## Mean nearest-neighbour distance, band gap and ionisation energy for a set of films with (110) faces

The following table collects the calculated mean nearest-neighbour distance, band gap and ionisation energy of 6 films with (110) faces. The calculations were carried out in Quantum ESPRESSO at the PBE level.

```
crystal       crystal structure    film  mean nearest-neighbour distance (Å)  band gap (eV)  ionisation energy (eV)
CdS(110)            zinc blende  16.5 Å                                2.534           1.34                     6.0
CaSe(110)             rock salt   6.3 Å                                2.926           1.18                     4.0
Pb6SeS5(110)               P2/m   3.7 Å                                2.653           0.72                     4.4
SnPbO2(110)                Imma   7.9 Å                                2.190           1.42                     4.6
InN(110)            zinc blende  14.3 Å                                2.157           0.30                     5.2
InSb(110)           zinc blende  11.7 Å                                2.861           0.50                     4.5
```

The largest band gap in the table belongs to SnPbO2(110), with 1.42 eV, and the smallest to InN(110), with 0.30 eV. No systematic dependence of the ionisation energy on the band gap can be discerned among the crystals listed.